Listed below are 8 crystals of space group P4_2 together with their formation energy and lattice parameter c. All values were calculated with PBE using VASP 6.6.1.

| crystal | formation energy (eV/atom) | c (Å) |
|---|---|---|
| Pd2IN | 0.44 | 6.27 |
| LaMn2Os2B4 | −0.41 | 3.96 |
| Pd2NCl | 0.33 | 6.07 |
| Pt2NCl | 0.38 | 5.96 |
| Ni2NCl | 0.10 | 4.87 |
| TbMn2Ir2B4 | −0.54 | 3.94 |
| Pd2BrN | 0.38 | 6.21 |
| Cu2NCl | 0.36 | 5.34 |

When the crystals are compared by formation energy, those with the higher values are mostly found to have a larger lattice parameter c too. This does not hold for every pair. Pt2NCl has a higher formation energy than Pd2NCl (0.38 eV/atom against 0.33 eV/atom), but a smaller lattice parameter c (5.96 Å against 6.07 Å). For Pd2IN, a formation energy of 0.44 eV/atom is calculated, which is the highest in the table. The lowest formation energy is that of TbMn2Ir2B4, −0.54 eV/atom.